Crystals of space group P4/nmm that contain tellurium and their band gap and lattice parameter a

For 13 crystals of space group P4/nmm that contain tellurium we compute the band gap and lattice parameter a with PBEsol, using GPAW 26.7.0, and collect the results in the table below.

```
crystal,band gap (eV),a (Å)
CsLiTe,2.240,4.9913
KLiTe,2.490,4.7747
KCuTe,0.707,4.5164
BaAgTeF,1.531,4.4966
SnPbTe2,0.176,4.4906
NaLiTe,2.287,4.4899
NaAgTe,0.377,4.4802
LaSbTe,0.000,4.3580
NaCuTe,0.653,4.3227
NaBiTeO,0.194,4.1684
Cd2TeSe,0.000,4.1022
AlAuTeSe,0.000,3.8015
ZrSiTe,0.000,3.7013
```

As a rule, though not without exception, the crystals with the larger band gap also show the larger lattice parameter a. One exception concerns NaLiTe and KCuTe: NaLiTe has the larger band gap, 2.287 eV compared with 0.707 eV, but its lattice parameter a, 4.4899 Å, is smaller than the 4.5164 Å of KCuTe. Averaged over the 3 crystals that contain lithium, the lattice parameter a is 4.7520 Å. For the rest of the table it is 4.2438 Å.